**Calculated maximum shift of a host atom and defect formation energy of carbon interstitials**

We calculate the maximum shift of a host atom and defect formation energy of 14 carbon interstitials with PET-MAD-S 1.6, using UPET, and collect the results in the table below.

\begin{tabular}{lrrrr}
\hline
crystal & crystal structure & defect & max. shift of a host atom (Å) & defect formation energy (eV) \\
\hline
WMoN2 & P3m1 & C interstitial, cell of 33 atoms & 0.3 & 7.807 \\
HfSi4C5 & I-4 & C interstitial, cell of 41 atoms & 0.8 & 4.298 \\
Zr8CN7 & C2/m & C interstitial, cell of 33 atoms & 0.6 & 4.059 \\
Zr2CN & P4/nmm & C interstitial, cell of 33 atoms & 0.4 & 3.990 \\
TaW3N4 & Amm2 & C interstitial, cell of 25 atoms & 0.7 & 3.438 \\
Be & hcp & C interstitial, cell of 37 atoms & 0.1 & 3.192 \\
RuSi & CsCl type & C interstitial, cell of 33 atoms & 0.3 & 3.177 \\
MoN & P6\_3/mmc & C interstitial, −1\% biaxial strain in the (0001) plane, cell of 33 atoms & 0.8 & 2.621 \\
TaC & P6\_3mc & C interstitial, cell of 37 atoms & 0.3 & 2.296 \\
MgTl & CsCl type & C interstitial, cell of 33 atoms & 0.6 & 2.243 \\
TaWB2 & R-3m & C interstitial, cell of 29 atoms & 0.4 & 1.980 \\
Hf2InC & P6\_3/mmc & C interstitial, cell of 33 atoms & 0.2 & 1.807 \\
Si5C & Imm2 & C interstitial, cell of 31 atoms & 0.7 & 1.265 \\
Nb3Ge & Pm-3n & C interstitial, cell of 33 atoms & 0.5 & 1.177 \\
\hline
\end{tabular}

At the top of the range for defect formation energy stands the C interstitial in WMoN2 with 7.807 eV. At the bottom stands the C interstitial in Nb3Ge with 1.177 eV. Sorting by maximum shift of a host atom does not bring the defect formation energy values into any clear order.